## Table of change in volume per atom and substitution energy for sulfur-doped crystals that contain tellurium

This entry collects the change in volume per atom and substitution energy of 7 sulfur-doped crystals that contain tellurium. The values are results of r2SCAN+D3(BJ) calculations performed with VASP.

```
crystal	crystal structure	defect	change in volume (%)	substitution energy (eV)
As2Te3	R-3m	S-doped, cell of 35 atoms	1.17	0.74
Sb4Te5Se	R3m	S-doped, cell of 40 atoms	-0.40	0.06
ZrHfTeSe3	P3m1	S-doped, cell of 24 atoms	-1.26	-1.35
BiSbTeSe2	Cm	S-doped, cell of 30 atoms	-0.51	0.01
BiSb3Te3Se3	R3m	S-doped, cell of 30 atoms	-1.32	-0.14
GaTe	P6_3/mmc	S-doped, cell of 32 atoms	-1.89	-0.48
TiPtTe2Se2	Pm	S-doped, cell of 24 atoms	-0.75	-0.31
```

Of the crystals in the table, S-doped As2Te3 has the largest change in volume per atom, at 1.17 %, and S-doped GaTe the smallest, at -1.89 %. Crystals with a higher substitution energy tend, on the whole, to have a larger change in volume per atom as well. The tendency does not hold for S-doped BiSb3Te3Se3 and S-doped ZrHfTeSe3. With a substitution energy of -0.14 eV, S-doped BiSb3Te3Se3 lies above S-doped ZrHfTeSe3 at -1.35 eV, yet the change in volume per atom of S-doped BiSb3Te3Se3 is smaller, with -1.32 % against -1.26 %. All defects considered are neutral. Their energies are given for atoms exchanged with the pure elements.